### Density and volume per atom for a set of crystals that contain silicon

The density and volume per atom of 6 crystals that contain silicon were calculated with rev-vdW-DF2 in CP2K, and the results are collected in the following table.

```
crystal,structure,density (g/cm³),volume per atom (Å³)
Si3Ge2Sn,Cm,4.0,24.0
SiSnTe,P4/nmm,5.7,26.5
YFe2Si2,I4/mmm,5.8,14.8
PtSi2,Pnnm,8.6,16.2
VPt2Si3,Pmc2_1,10.0,14.5
PtIrSiGe,Pm,12.9,15.6
```

No crystal in the table exceeds the volume per atom of SiSnTe (26.5 Å³), and none falls below that of VPt2Si3 (14.5 Å³). Density and volume per atom are negatively correlated in this set: crystals whose density is higher mostly have a smaller volume per atom.

Compared with Si3Ge2Sn, SiSnTe combines a higher density (5.7 g/cm³ versus 4.0 g/cm³) with a larger volume per atom (26.5 Å³ versus 24.0 Å³), contrary to the tendency stated above. Although SiSnTe has the larger volume per atom, it is the denser of the two, because its atoms are heavier on average: 91.46 u against 58.04 u for Si3Ge2Sn. Since density is the mean atomic mass divided by the volume per atom, this accounts for the difference entirely.